**On the mean nearest-neighbour distance and density of crystals that contain silicon**

The following table lists 7 crystals that contain silicon together with their mean nearest-neighbour distance and density, values that were obtained from PET-MAD-S 1.6 calculations carried out in UPET 0.3.1. The mean atomic mass requires no calculation, since it is fixed by the chemical formula alone. Calculations of this kind cannot show whether all of these crystals can actually be made, and some of them exist only on paper.

```
crystal      structure  mean nearest-neighbour distance (Å)  density (g/cm³)  mean atomic mass (u)
Si3GeSnC3           Cm                                2.001             4.68                 38.95
SiSb            P6/mmm                                2.780             5.47                 74.92
Ti4Pd3PtSi8         Pm                                2.463             6.60                 58.16
NiSi            P4/mmm                                2.422             6.59                 43.39
Si3Ge5              Pm                                2.407             4.27                 55.93
Pd2Pt2Si3Ge         Pm                                2.441            10.32                 94.99
HfSi              Cmmm                                2.689             9.79                103.29
```

As a rough tendency, rather than a strict rule, the mean atomic mass is higher for those crystals whose density is higher. Si3GeSnC3 runs against this tendency: its density of 4.68 g/cm³ is higher than that of Si3Ge5 (4.27 g/cm³), yet its mean atomic mass, 38.95 u, is lower than the 55.93 u found for Si3Ge5. That Si3Ge5 is less dense than Si3GeSnC3 even though its atoms are heavier is explained by the room they occupy: 21.75 Å³ per atom in Si3Ge5, compared with 13.82 Å³ in Si3GeSnC3. The highest density in the table is found for Pd2Pt2Si3Ge, namely 10.32 g/cm³, and the lowest for Si3Ge5, namely 4.27 g/cm³.